A table of density of states near the Fermi level and substitution energy for arsenic-doped crystals

For 13 arsenic-doped crystals we calculated the density of states near the Fermi level and substitution energy with PBEsol, using SIESTA 5.4.2, and the results are collected in the table below.

| crystal | crystal structure | defect | DOS within 0.4 eV of the Fermi level (states/eV per atom) | substitution energy (eV) |
|---|---|---|---|---|
| Hf4CN2 | I-4m2 | As-doped, cell of 35 atoms | 0.47 | 4.88 |
| WMoSi4 | P2_1/m | As-doped, cell of 24 atoms | 0.17 | 1.32 |
| Si3C | P-4m2 | As-doped, +1.2% biaxial strain in the (001) plane, cell of 32 atoms | 0.14 | 1.18 |
| Pd6Si2Ge | P-62m | As-doped, cell of 27 atoms | 0.20 | 0.84 |
| ZrTiSi4 | Amm2 | As-doped, cell of 30 atoms | 0.32 | 0.42 |
| AuSn4 | C2/c | As-doped, cell of 30 atoms | 0.41 | 0.37 |
| Ti8Si7Ge | Pmmm | As-doped, cell of 32 atoms | 0.59 | 0.22 |
| PdS | NiAs type | As-doped, +2% biaxial strain in the (0001) plane, cell of 36 atoms | 0.56 | 0.09 |
| SnTe2 | Pa-3 | As-doped, cell of 24 atoms | 0.29 | 0.05 |
| GeSb2Te4 | R-3m | As-doped, cell of 28 atoms | 0.39 | 0.04 |
| NbGeSb | P4/nmm | As-doped, cell of 24 atoms | 0.27 | −0.17 |
| Ge3Pb | P-4m2 | As-doped, cell of 32 atoms | 0.15 | −0.29 |
| Si7Ge | R-3m | As-doped, +0.8% biaxial strain in the (0001) plane, cell of 32 atoms | 0.45 | −0.30 |

We see no clear connection between the density of states near the Fermi level and the substitution energy among these crystals. The highest substitution energy in the table belongs to As-doped Hf4CN2, at 4.88 eV, while As-doped Si7Ge has the lowest, at −0.30 eV. The defect energies refer to neutral defects, with atoms exchanged with the pure elements.